The change in volume per atom and distance to the site's neighbours shown below were not measured but calculated, with PBEsol in the unnamed code, for 14 calcium-doped crystals.

| crystal | crystal structure | defect | change in volume (%) | mean distance to neighbours (Å) |
|---|---|---|---|---|
| K4BrCl3 | R-3m | Ca-doped, +1% biaxial strain in the (0001) plane, cell of 32 atoms | 0.6 | 2.79 |
| SrSiO3 | cubic perovskite | Ca-doped, cell of 40 atoms | −0.8 | 2.55 |
| LaY3O6 | P3m1 | Ca-doped, cell of 40 atoms | 0.4 | 2.28 |
| SrTiO3 | I4/mcm | Ca-doped, cell of 40 atoms | −0.7 | 2.72 |
| MgTe | R3m | Ca-doped, cell of 42 atoms | 1.2 | 3.00 |
| WSi2 | I4/mmm | Ca-doped, cell of 27 atoms | 3.2 | 2.71 |
| LaAlO3 | R-3c | Ca-doped, cell of 40 atoms | −0.6 | 2.68 |
| YScInN3 | P3m1 | Ca-doped, cell of 36 atoms | −0.1 | 2.40 |
| Ba4Zr3O10 | I4/mmm | Ca-doped, cell of 34 atoms | −1.7 | 2.75 |
| Gd2O3 | Ia-3 | Ca-doped, cell of 40 atoms | −0.3 | 2.37 |
| TaC | rock salt | Ca-doped, cell of 54 atoms | 0.8 | 2.31 |
| Na3AgO2 | Ibam | Ca-doped, cell of 24 atoms | 2.9 | 2.30 |
| InSb | zinc blende | Ca-doped, cell of 32 atoms | 1.2 | 3.00 |
| BaTiO3 | Amm2 | Ca-doped, cell of 40 atoms | −1.2 | 2.78 |

If we compare the change in volume per atom with the distance to the site's neighbours, no clear pattern appears in these data.